**Poisson's ratio, lattice parameter a and Young's modulus of crystals of the CsCl type**

We calculated the Poisson's ratio, lattice parameter a and Young's modulus of 9 crystals of the CsCl type with PBEsol. The calculations used VASP 6.6.1. The table gives the results.

\begin{tabular}{lrrr}
\hline
crystal & Poisson's ratio & a (Å) & Young's modulus (GPa) \\
\hline
ErZn & 0.242 & 3.51 & 85.26 \\
CsI & 0.244 & 4.51 & 19.60 \\
RbI & 0.261 & 4.36 & 19.74 \\
ScZn & 0.261 & 3.30 & 119.70 \\
KI & 0.288 & 4.23 & 18.68 \\
TlCl & 0.328 & 3.77 & 31.49 \\
NiB & 0.375 & 2.49 & 227.79 \\
CuIr & 0.396 & 2.94 & 169.01 \\
CoGe & 0.412 & 2.88 & 92.11 \\
\hline
\end{tabular}

Crystals with a higher Young's modulus tend to have a smaller lattice parameter a. CsI and KI go against this trend. The Young's modulus of CsI is higher (19.60 GPa against 18.68 GPa). Yet its lattice parameter a is larger: 4.51 Å against 4.23 Å.